Work function and density of states near the Fermi level of films that contain titanium

The 13 films that contain titanium in this table are compared by work function and density of states near the Fermi level. The calculations used WC and were run in SIESTA 5.4.2. Structural relaxation preceded the calculations and was done with PBEsol.

| crystal | crystal structure | film | work function (eV) | DOS within 0.2 eV of the Fermi level (states/eV per atom) |
|---|---|---|---|---|
| Hf2TiC2O(110) | I4/mmm | 4.5 Å | 2.609 | 0.4 |
| TiO(100) | C2/m | 16.7 Å | 2.610 | 0.5 |
| Ti4CN3(110) | P4/mmm | 6.3 Å | 3.108 | 0.3 |
| Ba2TiNbS6(10-10) | P-3m1 | 11.7 Å | 3.605 | 0.1 |
| TiNbCu4(110) | Amm2 | 5.7 Å | 3.612 | 0.7 |
| ZrTiSi4(110) | F222 | 6.4 Å | 3.795 | 0.5 |
| TiWO4(100) | I-4m2 | 3.9 Å | 3.866 | 0.5 |
| TiNbAl2Ru4(10-10) | R-3m | 3.7 Å | 3.983 | 1.0 |
| TiVSi4(110) | F222 | 6.1 Å | 4.071 | 0.8 |
| TiMo(110) | CsCl type | 6.6 Å | 4.264 | 1.3 |
| TiAl5AgW2(010) | Fmm2 | 13.5 Å | 4.322 | 0.7 |
| Ti2TaMo3(010) | Cmmm | 6.9 Å | 4.380 | 1.2 |
| TiRuO4(100) | Cmmm | 12.9 Å | 5.837 | 0.7 |

No crystal in the table exceeds the density of states near the Fermi level of TiMo(110), which is 1.3 states/eV per atom, and none falls below that of Ba2TiNbS6(10-10), which is 0.1 states/eV per atom. As a rule, a larger work function goes with a higher density of states near the Fermi level, though not in every case. The tendency does not hold for TiAl5AgW2(010) and TiNbAl2Ru4(10-10). The work function of TiAl5AgW2(010), 4.322 eV, is larger than that of TiNbAl2Ru4(10-10), 3.983 eV, but its density of states near the Fermi level, 0.7 states/eV per atom, is lower than the 1.0 states/eV per atom of TiNbAl2Ru4(10-10). TiAl5AgW2(010) and Ti2TaMo3(010) have nearly the same work function (4.322 eV and 4.380 eV) but clearly different densities of states near the Fermi level (0.7 states/eV per atom and 1.2 states/eV per atom).